# The band gaps of crystals that contain copper

For 8 crystals that contain copper, the band gaps come from calculations with SCAN in GPAW. The table collects them. Before these calculations, the structures had been relaxed with HSE06. The mean atomic mass column is not computed. It is fixed by the chemical formula.

| crystal | mean atomic mass (u) | band gap (eV) |
|---|---|---|
| AlGaCu2Te4 (I-4) | 91.77 | 0.90 |
| CaCu2Te2 (P-3m1) | 84.47 | 1.29 |
| CaCu2Se2 (P-3m1) | 65.02 | 1.04 |
| AlCuTe2 (I-42d) | 86.43 | 1.49 |
| GaCuTe2 (I-42d) | 97.12 | 0.51 |
| CaCu2S2 (P-3m1) | 46.26 | 1.51 |
| AlGaCu2Se4 (I-4) | 67.46 | 0.90 |
| AlGaCu2S4 (I-4) | 44.00 | 1.63 |

- Of all crystals in the table, AlGaCu2S4 has the largest band gap and GaCuTe2 the smallest.
- As a tendency, the band gap is smaller in crystals whose mean atomic mass is higher.
- Compare AlCuTe2 with CaCu2Se2. The mean atomic mass is 86.43 u for AlCuTe2 and 65.02 u for CaCu2Se2. The band gap is 1.49 eV for AlCuTe2 and 1.04 eV for CaCu2Se2, so it is larger for the crystal with the higher mean atomic mass.
- Of the crystals in the table, 4 contain gallium. They average 0.98 eV in band gap. The remaining crystals average 1.33 eV.